Below you will find 7 point defects in crystals that contain nitrogen, together with their maximum atomic spin moment and maximum gap near the Fermi level. These numbers were calculated using CP2K and LDA. Note for beginners: the structures were not relaxed with the same method. That step was done beforehand with PBE.

```
crystal   crystal structure                                     defect  max. spin moment of an atom (μB)  max. gap near the Fermi level (eV)
Ge3N4                 I-43d               Ge vacancy, cell of 27 atoms                              0.74                               0.796
MgSiN2                 P3m1                  C-doped, cell of 36 atoms                              0.66                               0.457
Al5GaN6                P31m  N vacancy (site 3 of 3), cell of 35 atoms                              0.32                               2.562
AlB2N3                   Cm  N vacancy (next to 2 B), cell of 29 atoms                              0.32                               0.808
TiHgN2                 P3m1                 Si-doped, cell of 36 atoms                              0.27                               0.558
Si3Ge3N8                 R3                 Al-doped, cell of 28 atoms                              0.13                               2.593
Si3N4                 I-43d                 In-doped, cell of 28 atoms                              0.12                               3.602
```

Broadly speaking, where the maximum atomic spin moment is larger, the maximum gap near the Fermi level is smaller. Not every pair follows this. The maximum gap near the Fermi level of the N vacancy in Al5GaN6 (2.562 eV) is larger than that of Si-doped TiHgN2 (0.558 eV), even though the N vacancy in Al5GaN6 has a larger maximum atomic spin moment, 0.32 μB against 0.27 μB. Of the crystals in the table, In-doped Si3N4 has the largest maximum gap near the Fermi level, at 3.602 eV, and C-doped MgSiN2 has the smallest, at 0.457 eV.